### Crystals of space group R-3 that contain oxygen: extinction coefficient at 589 nm and volume per atom

For 6 crystals of space group R-3 that contain oxygen, the extinction coefficient at 589 nm and volume per atom shown below come from calculations with r2SCAN+rVV10, run in VASP 6.6.1.

| crystal | extinction coefficient at 589 nm | volume per atom (Å³) |
|---|---|---|
| Mn3WO6 | 1.085 | 11.665 |
| Mn3MoO6 | 0.582 | 11.422 |
| Mn3TeO6 | 0.107 | 11.957 |
| Ge2O3 | 0.000 | 13.150 |
| Sn2O3 | 0.000 | 16.756 |
| GeSnO3 | 0.000 | 15.187 |

As a rule, the extinction coefficient at 589 nm falls as the volume per atom rises in this table. The tendency has exceptions, among them Mn3WO6 and Mn3MoO6. Although the volume per atom of Mn3WO6 is larger, at 11.665 Å³ against 11.422 Å³, its extinction coefficient at 589 nm is higher: 1.085 against 0.582. The 3 crystals that contain manganese have a mean extinction coefficient at 589 nm of 0.591, the others one of 0.000.